**Properties of crystals of space group Imm2 that contain sulfur: formation energy and lattice parameter a**

This table collects calculated formation energy and lattice parameter a for 7 crystals of space group Imm2 that contain sulfur. All values come from rev-vdW-DF2 calculations carried out in CP2K 2026.2.

| crystal | formation energy (eV/atom) | a (Å) |
|---|---|---|
| TiW3Se2S6 | −0.96 | 3.2385 |
| TaW3Se2S6 | −0.96 | 3.2498 |
| Nb3SnS8 | −0.93 | 3.4189 |
| W3SnS8 | −0.67 | 3.2558 |
| Zn3TeSeS | −0.62 | 4.0977 |
| Cd3TeSeS | −0.52 | 4.4219 |
| Hg3TeSeS | −0.11 | 4.4699 |

The lattice parameter a is largest for Hg3TeSeS and smallest for TiW3Se2S6, the two values being 4.4699 Å and 3.2385 Å. Crystals with a higher formation energy tend to have a larger lattice parameter a as well, although the relation is not strict. The tendency does not hold for W3SnS8 and Nb3SnS8. With a formation energy of −0.67 eV/atom, W3SnS8 exceeds Nb3SnS8 (−0.93 eV/atom), while its lattice parameter a of 3.2558 Å is smaller than the 3.4189 Å of Nb3SnS8. Among the entries, 3 crystals contain tellurium. Their mean lattice parameter a is 4.3298 Å, while that of the others is 3.2908 Å.

It should be borne in mind that calculations of this sort cannot establish whether all of these crystals can be made. Some exist only on paper.